Reading a table of density and lattice parameter a for crystals of space group P2_13

Each row of the table is one of 6 crystals of space group P2_13, and the columns give the density and lattice parameter a. These values were obtained by calculation with AM05 in VASP.

```
crystal  density (g/cm³)  a (Å)
PtSi               12.74   4.88
CoGe                9.18   4.57
PdSi                8.04   4.81
CoSi                6.89   4.38
FeSi                6.56   4.40
NiSi                6.50   4.46
```

As a rough rule, crystals with a higher density also tend to have a larger lattice parameter a. The trend breaks for CoSi and NiSi: CoSi has a higher density (6.89 g/cm³, against 6.50 g/cm³ for NiSi), but the lattice parameter a of CoSi is smaller, at 4.38 Å against 4.46 Å. In NiSi 6.50 g/cm³, PdSi 8.04 g/cm³, PtSi 12.74 g/cm³, a single element is replaced by the next one down its group each time, and the density goes up with each replacement.